Computed transverse speed of sound, longitudinal speed of sound and band gap for crystals that contain tellurium

For 14 crystals that contain tellurium, the table gives the transverse speed of sound, longitudinal speed of sound and band gap as calculated with PBE in VASP 6.6.1. Whether each of these crystals can actually be made lies outside what these calculations show, and some exist only on paper.

| crystal | transverse speed of sound (km/s) | longitudinal speed of sound (km/s) | band gap (eV) |
|---|---|---|---|
| Ba2MgTeO6 (Fm-3m) | 3.353 | 5.7 | 1.82 |
| Mg4TeS3 (Amm2) | 2.581 | 5.2 | 1.61 |
| Zn3TeS2 (I-4m2) | 2.436 | 4.5 | 1.07 |
| Zn2CdTeS2 (Imm2) | 2.123 | 4.1 | 0.50 |
| Ga4TeSeS2 (Pm) | 1.903 | 3.5 | 1.01 |
| Cd4TeS3 (Pmm2) | 1.807 | 3.8 | 0.39 |
| Pb5Te4Se (C2/m) | 1.758 | 3.0 | 0.74 |
| Mg2CdHgTe3S (Pmm2) | 1.658 | 3.3 | 0.70 |
| ZnHg2Te2S (Cm) | 1.556 | 3.1 | 0.00 |
| CdPbTe2 (R-3m) | 1.532 | 3.0 | 0.00 |
| TlBiTe2 (R-3m) | 1.500 | 2.6 | 0.41 |
| ZnHg2Te3 (Imm2) | 1.496 | 2.9 | 0.00 |
| CdHgTeS (Pmm2) | 1.460 | 3.1 | 0.00 |
| CdTe (NiAs type) | 1.055 | 2.9 | 0.00 |

In most cases, the crystal with the higher longitudinal speed of sound also has the higher transverse speed of sound. The tendency does not hold for ZnHg2Te2S and Pb5Te4Se. With a longitudinal speed of sound of 3.1 km/s, ZnHg2Te2S exceeds Pb5Te4Se (3.0 km/s) in this respect, but its transverse speed of sound of 1.556 km/s is lower than that of Pb5Te4Se, which is 1.758 km/s. The longitudinal speed of sound ranges from 2.6 km/s for TlBiTe2 to 5.7 km/s for Ba2MgTeO6. The 3 crystals that contain magnesium have a mean longitudinal speed of sound of 4.7 km/s, and the others one of 3.3 km/s.